## Crystals of three elements: calculated volume per atom and density of states near the Fermi level

Here we give the volume per atom and density of states near the Fermi level for 13 crystals of three elements. These are calculated values, obtained with TM in VASP. Unlike the other columns, the mean atomic mass comes from the formula alone, not from the calculations.

\begin{tabular}{lrrr}
\hline
crystal & mean atomic mass (u) & volume per atom (Å³) & DOS within 0.2 eV of the Fermi level (states/eV per atom) \\
\hline
VMoN2 (P-6m2) & 43.73 & 9.3 & 0.479 \\
W2Mo3N5 (P-6m2) & 72.56 & 10.2 & 0.595 \\
LuCuO3 (cubic perovskite) & 57.30 & 10.5 & 0.203 \\
TaNbN2 (Pmm2) & 75.47 & 10.8 & 0.047 \\
TiTa3C4 (Pm-3m) & 79.85 & 10.8 & 0.294 \\
LuTaN2 (P6\_3/mmc) & 95.98 & 11.5 & 0.022 \\
Fe2CoSn (F-43m) & 72.33 & 12.9 & 0.702 \\
GaMo2C (P6\_3/mmc) & 68.41 & 13.1 & 0.567 \\
TiTaSi4 (Amm2) & 56.86 & 14.2 & 0.427 \\
TiNbSi4 (Amm2) & 42.19 & 14.2 & 0.417 \\
TlCuO2 (P6\_3/mmc) & 74.98 & 15.4 & 0.536 \\
NbPtMo2 (P4/mmm) & 119.97 & 15.9 & 1.011 \\
BaTiS3 (cubic perovskite) & 56.28 & 22.0 & 0.206 \\
\hline
\end{tabular}

The density of states near the Fermi level and the volume per atom appear to vary independently here.